This table gives density and mean nearest-neighbour distance for 13 crystals of space group R3m. The values are not measured. They were calculated with PBE, using the unnamed code.

| crystal | density (g/cm³) | mean nearest-neighbour distance (Å) |
|---|---|---|
| FeNiRu2Si8 | 5.30 | 2.36 |
| Al4NiCu2 | 4.93 | 2.58 |
| ZrHf2TiO8 | 8.09 | 2.15 |
| Tl3AsSe3 | 6.98 | 2.76 |
| HfTi4V2N7 | 7.00 | 2.11 |
| ZrHfCN | 9.90 | 2.30 |
| Si9Sn5 | 3.91 | 2.48 |
| Al2Ga2AsP3 | 3.48 | 2.40 |
| TiSiO4 | 1.86 | 1.68 |
| Al4GaP5 | 2.64 | 2.38 |
| ScAlMgO4 | 3.44 | 1.95 |
| SrTiO3 | 4.95 | 2.05 |
| ZrSeS | 4.41 | 2.62 |

Of all crystals in the table, ZrHfCN has the highest density and TiSiO4 the lowest. In this table, the mean nearest-neighbour distance and the density show no clear relation. If we take the 3 crystals that contain hafnium, their average density is 8.33 g/cm³. The remaining crystals average 4.19 g/cm³.